## Table of effective hole mass, minimum direct gap and effective electron mass for crystals that contain nitrogen

8 crystals that contain nitrogen were calculated with r2SCAN in VASP. The table gives their effective hole mass, minimum direct gap and effective electron mass.

| crystal | hole mass (mₑ) | minimum direct gap (eV) | electron mass (mₑ) |
|---|---|---|---|
| Al2BN3 (P3m1) | 0.8 | 5.046 | 0.645 |
| AlBAsN (R3m) | 0.3 | 1.053 | 0.352 |
| GaIn4BN6 (P3) | 0.3 | 0.611 | 0.094 |
| Y3Al4N7 (C2/m) | 0.6 | 2.220 | 0.386 |
| YAl3N4 (Pm-3m) | 0.4 | 2.208 | 0.334 |
| Sc7AlN8 (Fmm2) | 0.4 | 1.730 | 0.454 |
| Zr3Ge3N8 (P-6) | 1.4 | 1.922 | 0.348 |
| AlBAsN (P3m1) | 0.3 | 0.808 | 0.257 |

Where the minimum direct gap is larger, the effective hole mass is usually larger too. Compare Y3Al4N7 with Zr3Ge3N8: minimum direct gap 2.220 eV and 1.922 eV, effective hole mass 0.6 mₑ and 1.4 mₑ. Here the larger minimum direct gap comes with the smaller effective hole mass. Al2BN3 has the largest minimum direct gap in the table, 5.046 eV, and GaIn4BN6 the smallest, 0.611 eV.